Computed elastic constant C33, c-axis phonon-limited resistivity at 300 K, basal-plane product of resistivity and mean free path and shear modulus for crystals that contain carbon

We calculated the elastic constant C33, c-axis phonon-limited resistivity at 300 K, basal-plane product of resistivity and mean free path and shear modulus of 14 crystals that contain carbon with PBEsol, using the unnamed plane-wave code, and collected the results in this table.

<table>
<tr><th>crystal</th><th>C33 (GPa)</th><th>c-axis phonon-limited resistivity at 300 K (μΩ cm)</th><th>basal-plane product of resistivity and mean free path (×10⁻¹⁶ Ω m²)</th><th>shear modulus (GPa)</th></tr>
<tr><td>Ti2AsC (R-3m)</td><td>212</td><td>151.57</td><td>7.4</td><td>44.72</td></tr>
<tr><td>Hf2C (CdI2 type)</td><td>273</td><td>39.02</td><td>11.6</td><td>69.27</td></tr>
<tr><td>Hf2PC (P-3m1)</td><td>312</td><td>96.23</td><td>12.7</td><td>80.77</td></tr>
<tr><td>Ta2AlC (R3m)</td><td>346</td><td>56.58</td><td>9.7</td><td>130.51</td></tr>
<tr><td>ZrHfCO (P3m1)</td><td>395</td><td>29.50</td><td>31.1</td><td>129.67</td></tr>
<tr><td>Nb2SiC (P-6m2)</td><td>451</td><td>79.33</td><td>15.3</td><td>78.04</td></tr>
<tr><td>TiVMoC2 (R3m)</td><td>456</td><td>19.14</td><td>13.9</td><td>141.76</td></tr>
<tr><td>TaVMoC2 (R3m)</td><td>465</td><td>25.66</td><td>8.5</td><td>146.29</td></tr>
<tr><td>Hf2TiCN2 (P-3m1)</td><td>488</td><td>21.15</td><td>8.8</td><td>186.49</td></tr>
<tr><td>Hf2NbC2N (P3m1)</td><td>494</td><td>44.96</td><td>12.3</td><td>192.29</td></tr>
<tr><td>Hf2TaC2N (P-3m1)</td><td>516</td><td>23.23</td><td>10.1</td><td>202.67</td></tr>
<tr><td>Ti3C2N (P-3m1)</td><td>550</td><td>15.18</td><td>10.9</td><td>209.54</td></tr>
<tr><td>TaVC2 (R-3m)</td><td>592</td><td>33.39</td><td>8.5</td><td>231.25</td></tr>
<tr><td>TaNbC2 (P-3m1)</td><td>654</td><td>22.25</td><td>13.2</td><td>168.60</td></tr>
</table>

At 31.1 ×10⁻¹⁶ Ω m², the basal-plane product of resistivity and mean free path of ZrHfCO is the largest basal-plane product of resistivity and mean free path here. The smallest basal-plane product of resistivity and mean free path is that of Ti2AsC, at 7.4 ×10⁻¹⁶ Ω m². For this set, the basal-plane product of resistivity and mean free path and the shear modulus look largely unrelated.